This table shows the static permittivity, elastic constant C12 and electronic permittivity of 17 crystals of space group I-4m2. None of the values is measured: all were calculated in VASP with PBEsol.

```
crystal      static relative permittivity  C12 (GPa)  electronic relative permittivity
MgZn2Se3                              9.2       29.1                             6.377
Mg2Zn2CdSe5                           9.2       29.8                             6.280
Al2GaAs2P                            12.4       30.6                            10.261
Al4GaAs3P2                           11.7       31.0                             9.597
AlGa2P3                              11.9       32.2                             9.817
Al2GaP3                              11.2       34.8                             9.036
Al2InP3                              11.5       36.3                             9.073
Zn2CdS3                               9.4       37.3                             6.212
MgScS2I                              18.9       43.2                             5.589
LaNbSiGeO8                           19.6       56.9                             4.724
YGa2N3                               12.8       58.7                             6.958
ZrSiGeSnO8                           12.2       61.6                             4.271
ZrHfSiGeO8                           13.5       77.6                             4.233
ScTaGe2O8                            16.4       89.1                             4.755
ScTaSiGeO8                           15.4       89.5                             4.560
ZrGeO4                               13.2      100.1                             4.422
HfBN2Cl                              16.6      151.2                             6.149
```

- If we compare the electronic permittivity with the elastic constant C12, we see a general tendency for a higher electronic permittivity to come with a lower elastic constant C12.
- The tendency is not without exceptions. Compare HfBN2Cl with ZrSiGeSnO8: the electronic permittivity of HfBN2Cl, 6.149, is higher than the 4.271 of ZrSiGeSnO8, and yet the elastic constant C12 of HfBN2Cl, 151.2 GPa, is higher than that of ZrSiGeSnO8, 61.6 GPa.
- The tendency does not hold for AlGa2P3 and MgZn2Se3 either. Of the two, AlGa2P3 has the higher electronic permittivity, 9.817 against 6.377 for MgZn2Se3, while its elastic constant C12, 32.2 GPa, is higher than the 29.1 GPa found for MgZn2Se3.
- Among the crystals, 5 contain phosphorus. Their mean elastic constant C12 is 33.0 GPa, against 68.7 GPa for the other crystals.
- Although Zn2CdS3 and HfBN2Cl differ little in electronic permittivity (6.212 against 6.149), their elastic constants C12 are clearly apart: 37.3 GPa against 151.2 GPa.
- Among the crystals in the table, HfBN2Cl has the highest elastic constant C12 (151.2 GPa), and MgZn2Se3 has the lowest elastic constant C12 (29.1 GPa).